Each row of the table is one of 10 crystals that contain zirconium, with its heat capacity at 300 K, linear thermal expansion coefficient at 300 K and longitudinal speed of sound as obtained from PET-OMAD-S calculations in UPET.

| crystal | isobaric heat capacity at 300 K (J/(K·mol of atoms)) | linear thermal expansion at 300 K (×10⁻⁶/K) | longitudinal speed of sound (km/s) |
|---|---|---|---|
| Zr2TiC3 (I4/mmm) | 18.89 | 7.58 | 8.237 |
| Zr2TaB6 (R-3m) | 16.62 | 6.39 | 7.827 |
| ZrInN2 (P4/mmm) | 21.46 | 10.84 | 6.330 |
| ZrHf3C4 (Pm-3m) | 19.31 | 6.13 | 6.139 |
| Zr3TiH8 (I4/mmm) | 9.96 | 8.24 | 5.412 |
| Sc3ZrRu4 (Im-3m) | 23.65 | 8.94 | 5.306 |
| ZrIr3 (Cu3Au type) | 24.16 | 7.10 | 5.036 |
| ZrNi (Cmcm) | 24.08 | 9.89 | 4.883 |
| LuZrRu2 (Heusler) | 24.17 | 8.37 | 4.704 |
| ZrS2 (Fd-3m) | 22.73 | 7.78 | 4.583 |

The longitudinal speed of sound mostly runs against the heat capacity at 300 K, so that a higher heat capacity at 300 K tends to come with a lower longitudinal speed of sound. This does not hold for ZrIr3 and ZrS2. Although ZrIr3 has the higher heat capacity at 300 K of the two (24.16 J/(K·mol of atoms) against 22.73 J/(K·mol of atoms)), its longitudinal speed of sound is higher, at 5.036 km/s against 4.583 km/s. Likewise, Zr2TiC3 has a higher heat capacity at 300 K than Zr3TiH8 (18.89 J/(K·mol of atoms) and 9.96 J/(K·mol of atoms)), while its longitudinal speed of sound is higher than that of Zr3TiH8 (8.237 km/s and 5.412 km/s).